**Densities in crystals of space group P4/mmm**

The values in the following table are the densities of 13 crystals of space group P4/mmm. I obtained them from PBEsol+D3 calculations carried out in GPAW. Unlike the other columns, the mean atomic mass comes from the formula and not from any calculation.

| crystal | density (g/cm³) | mean atomic mass (u) |
|---|---|---|
| MgSi | 2.64 | 26 |
| Al3Cu | 4.17 | 36 |
| FeSi2 | 5.12 | 37 |
| Al2Cu | 4.19 | 39 |
| CuO | 6.18 | 40 |
| ZrTiN2 | 6.63 | 42 |
| AlNi | 6.17 | 43 |
| CuCl2 | 3.10 | 45 |
| MgCdS2 | 4.53 | 50 |
| Ta2CN | 15.26 | 97 |
| NbRh | 10.88 | 98 |
| NiPt | 16.74 | 127 |
| CuAu | 15.42 | 130 |

Of the crystals listed, NiPt has the highest density, 16.74 g/cm³, and MgSi the lowest, 2.64 g/cm³. I see a general tendency for the mean atomic mass to be higher in crystals whose density is higher. The tendency does not hold for FeSi2 and CuCl2: with 5.12 g/cm³ the density of FeSi2 is higher than the 3.10 g/cm³ of CuCl2, while the mean atomic mass of FeSi2, 37 u, is lower than that of CuCl2, 45 u. I attribute the lower density of CuCl2 entirely to volume. Its atoms take up 24.0 Å³ each, while those of FeSi2 take up 12.1 Å³, so CuCl2 is less dense despite its heavier atoms.